## Calculated Fermi velocity and density of states near the Fermi level for crystals with the bcc structure

The table below lists the Fermi velocity and density of states near the Fermi level of 9 crystals with the bcc structure, calculated with LDA (VWN) in FLEUR. Prior to these calculations, the structures had been relaxed with PBE.

| crystal | mean Fermi velocity (×10⁵ m/s) | DOS within 0.2 eV of the Fermi level (states/eV per atom) |
|---|---|---|
| Ru | 3.6 | 2.034 |
| Hf | 3.9 | 1.873 |
| Fe | 4.0 | 1.003 |
| Pd | 4.6 | 1.343 |
| Mo | 7.8 | 0.633 |
| W | 8.1 | 0.473 |
| Li | 8.2 | 0.492 |
| Mg | 11.5 | 0.434 |
| Pb | 12.7 | 0.609 |

Of all crystals listed, Pb shows the highest Fermi velocity (12.7 ×10⁵ m/s). At the other end of the range stands Ru, with 3.6 ×10⁵ m/s. In general, the density of states near the Fermi level is lower where the Fermi velocity is higher. The trend does not hold for all pairs. The Fermi velocity of Pb is higher than that of W (12.7 ×10⁵ m/s against 8.1 ×10⁵ m/s), but its density of states near the Fermi level is higher (0.609 states/eV per atom against 0.473 states/eV per atom).